### Calculated linear thermal expansion coefficient at 300 K and Debye temperature for crystals that contain molybdenum

PBEsol calculations in Quantum ESPRESSO supply the linear thermal expansion coefficient at 300 K and Debye temperature for the 20 crystals that contain molybdenum of this table.

| crystal | structure | linear thermal expansion at 300 K (×10⁻⁶/K) | elastic Debye temperature (K) |
|---|---|---|---|
| TiTaMo2 | Heusler | 6.78 | 281.9 |
| ZrMo2 | cubic Laves | 4.95 | 335.2 |
| Ca2WMoO8 | I-4 | 11.76 | 364.0 |
| TaNbMo2 | P4/mmm | 5.47 | 367.3 |
| WMo | Cmmm | 4.68 | 409.5 |
| NbWMo2 | Heusler | 4.75 | 413.2 |
| CaMoO4 | I4_1/a | 12.52 | 413.4 |
| PtMo | Pmma | 6.47 | 421.1 |
| AlRu2Mo | Heusler | 7.89 | 437.9 |
| NbMo3 | Fm-3m | 4.96 | 444.5 |
| IrMo | Pmma | 5.82 | 465.3 |
| VMo3 | Fm-3m | 5.09 | 465.6 |
| Mo6SiGe | Pm-3 | 5.99 | 507.8 |
| Mo3P2C | R32 | 5.21 | 609.0 |
| Al5Mo | P6_322 | 10.36 | 647.1 |
| WMoC2 | P-3m1 | 4.74 | 677.8 |
| VMoC2 | P-3m1 | 5.98 | 816.2 |
| TiMo2B6 | R-3m | 5.68 | 877.2 |
| V2MoB6 | R-3m | 6.32 | 994.8 |
| Ti2MoB6 | R-3m | 5.20 | 1073.6 |

The Debye temperature does not follow the linear thermal expansion coefficient at 300 K in any clear way here. At 1073.6 K, the Debye temperature of Ti2MoB6 is the highest in the table. That of TiTaMo2, at 281.9 K, is the lowest. A near match in linear thermal expansion coefficient at 300 K (5.21 ×10⁻⁶/K for Mo3P2C, 5.20 ×10⁻⁶/K for Ti2MoB6) comes with a clear gap in Debye temperature (609.0 K against 1073.6 K). For the 3 crystals that contain boron, the mean Debye temperature comes to 981.9 K. For the others it comes to 475.1 K.